Computed band gap, electron affinity and ionisation energy of selected films with (100) faces

Below are the band gap, electron affinity and ionisation energy of 11 films with (100) faces. All values were calculated with PBE in GPAW. Before these calculations, the structures were relaxed with a different method, PBEsol.

| crystal | crystal structure | film | band gap (eV) | electron affinity (eV) | ionisation energy (eV) |
|---|---|---|---|---|---|
| GaInAs2(100) | Pmn2_1 | 6.2 Å | 0.50 | 4.42 | 4.9 |
| Si2CN4(100) | Aea2 | 13.8 Å | 3.69 | 2.70 | 6.4 |
| HfO2(100) | P4_2/nmc | 7.1 Å | 3.75 | 1.99 | 5.7 |
| Mg2HgTe2Se(100) | Imm2 | 6.7 Å | 1.64 | 3.75 | 5.4 |
| GaIn2P3(100) | I-4m2 | 4.0 Å | 1.62 | 3.63 | 5.2 |
| Al2GaAs2P(100) | Imm2 | 4.0 Å | 1.87 | 3.66 | 5.5 |
| MgHg2Te2S(100) | Imm2 | 4.5 Å | 1.11 | 4.11 | 5.2 |
| Si3Ge2C(100) | I-4m2 | 3.6 Å | 0.18 | 4.08 | 4.3 |
| HfTiO4(100) | Pmma | 7.8 Å | 2.45 | 4.28 | 6.7 |
| Al4GaAs5(100) | I-4 | 18.0 Å | 0.66 | 4.19 | 4.8 |
| ZnCdF4(100) | Cmmm | 13.9 Å | 2.48 | 5.87 | 8.4 |

The largest band gap belongs to HfO2(100), at 3.75 eV, while Si3Ge2C(100) has the smallest, at 0.18 eV. The ionisation energy and the band gap tend to rise together: a higher ionisation energy usually goes with a larger band gap.

HfTiO4(100) and HfO2(100) break the pattern. The ionisation energy is 6.7 eV for HfTiO4(100) and 5.7 eV for HfO2(100), yet the band gap of HfTiO4(100), 2.45 eV, is smaller than the 3.75 eV of HfO2(100). Grouping the crystals shows that the 3 which contain arsenic reach a mean band gap of 1.01 eV, against 2.12 eV for the others.